Computed values of work function and maximum atomic spin moment for films with (100) faces

Listed here are 9 films with (100) faces together with their work function and maximum atomic spin moment, each value having been calculated at the PBE level in Quantum ESPRESSO 7.5. Before the calculations, the structures were relaxed with PBEsol.

```
crystal       crystal structure                    film  work function (eV)  max. spin moment of an atom (μB)
Cr3SbP2(100)                  –  8 Å, Sb at the surface                 4.4                               0.4
NbVO4(100)                I-4m2                   7.7 Å                 4.4                               1.4
CrO2(100)                     –   9 Å, O at the surface                 6.0                               1.7
InCo2Au(100)                  –  7 Å, Co at the surface                 4.5                               1.8
Co3Cu(100)               I4/mmm                   7.0 Å                 4.7                               1.9
Cr2SeO3(100)                  –  9 Å, Se at the surface                 5.4                               1.9
NaMnP(100)               P4/nmm                   7.4 Å                 3.3                               2.5
FeNi3Pt(100)                  –  7 Å, Pt at the surface                 5.1                               2.7
Fe2Ni3(100)                   –  7 Å, Fe at the surface                 4.3                               2.9
```

The work function is largest for CrO2(100), with 6.0 eV, and smallest for NaMnP(100), with 3.3 eV. The values of the work function and the maximum atomic spin moment vary independently of each other in this table, as far as can be seen. Averaged over the 3 crystals that contain oxygen, the work function is 5.3 eV. For the remaining crystals the average is 4.4 eV.